Crystals that contain titanium: maximum zone-centre phonon frequency without LO shift and mean nearest-neighbour distance

The table below gives the maximum zone-centre phonon frequency without LO shift and mean nearest-neighbour distance for 12 crystals that contain titanium. All numbers come from HSE06 calculations run in the unnamed plane-wave code.

\begin{tabular}{lrr}
\hline
crystal & max. phonon at Γ, no LO shift (cm⁻¹) & mean nearest-neighbour distance (Å) \\
\hline
Ti3VC4 (I4/mmm) & 710.66 & 2.1168 \\
La2TiInO6 (R-3) & 688.98 & 2.1155 \\
TiSi2 (Fddd) & 440.74 & 2.5205 \\
TiS2 (P4\_2/mnm) & 413.45 & 2.3540 \\
TiC (WC type) & 412.92 & 2.1995 \\
Ti5Ir3 (P4/mmm) & 364.83 & 2.6772 \\
TiAl5Rh (P4/mmm) & 362.43 & 2.5717 \\
Ti2NiMo (P4/mmm) & 320.20 & 2.6633 \\
Ti5Cu3 (P4/mmm) & 309.28 & 2.7091 \\
Ti2InW (P4/mmm) & 306.30 & 2.7731 \\
Ti2TaW5 (I4/mmm) & 296.79 & 2.7504 \\
Ti3Sn (Cu3Au type) & 259.06 & 2.9318 \\
\hline
\end{tabular}

When the maximum zone-centre phonon frequency without LO shift is higher, the mean nearest-neighbour distance is usually smaller. Comparing TiSi2 and TiC shows an exception. The maximum zone-centre phonon frequency without LO shift is higher for TiSi2 (440.74 cm⁻¹) than for TiC (412.92 cm⁻¹). The mean nearest-neighbour distance, however, is larger for TiSi2 (2.5205 Å) than for TiC (2.1995 Å). Among these crystals, the maximum zone-centre phonon frequency without LO shift is highest for Ti3VC4, with 710.66 cm⁻¹. It is lowest for Ti3Sn, with 259.06 cm⁻¹.